Here I collect 10 films with (11-20) faces and give their minimum direct gap and ionisation energy, each calculated with PBEsol using VASP.

```
crystal            crystal structure   film  minimum direct gap (eV)  ionisation energy (eV)
Al4AsP3(11-20)                   R3m  5.9 Å                    0.283                    5.51
AlGaAsN(11-20)                   R3m  7.0 Å                    0.827                    4.88
MgZn2CdO4(11-20)                P3m1  6.6 Å                    1.270                    5.69
AlGa2N3(11-20)                  P3m1  7.9 Å                    1.790                    5.66
ZnBe3Se2S2(11-20)                R3m  5.4 Å                    1.808                    6.07
LiAlS2(11-20)                    R3m  5.6 Å                    1.996                    6.17
Cd5TeS4(11-20)                   R3m  4.2 Å                    2.079                    5.82
Zn5SeS4(11-20)                   R3m  3.8 Å                    2.887                    6.06
LiAgCl2(11-20)                   R3m  4.0 Å                    3.365                    6.37
NaLiCl2(11-20)                  R-3m  5.6 Å                    4.373                    6.17
```

Of all the crystals here, LiAgCl2(11-20) has the highest ionisation energy (6.37 eV), while AlGaAsN(11-20) has the lowest (4.88 eV). On the whole, the minimum direct gap is larger where the ionisation energy is higher, though not in every case.

The tendency does not hold for ZnBe3Se2S2(11-20) and Cd5TeS4(11-20). The ionisation energy of ZnBe3Se2S2(11-20) is 6.07 eV and that of Cd5TeS4(11-20) is 5.82 eV, but the minimum direct gap of ZnBe3Se2S2(11-20), 1.808 eV, is smaller than the 2.079 eV of Cd5TeS4(11-20). Comparing LiAlS2(11-20) with Zn5SeS4(11-20) gives another exception. With 6.17 eV against 6.06 eV, the ionisation energy of LiAlS2(11-20) is higher, whereas its minimum direct gap is smaller: 1.996 eV against 2.887 eV.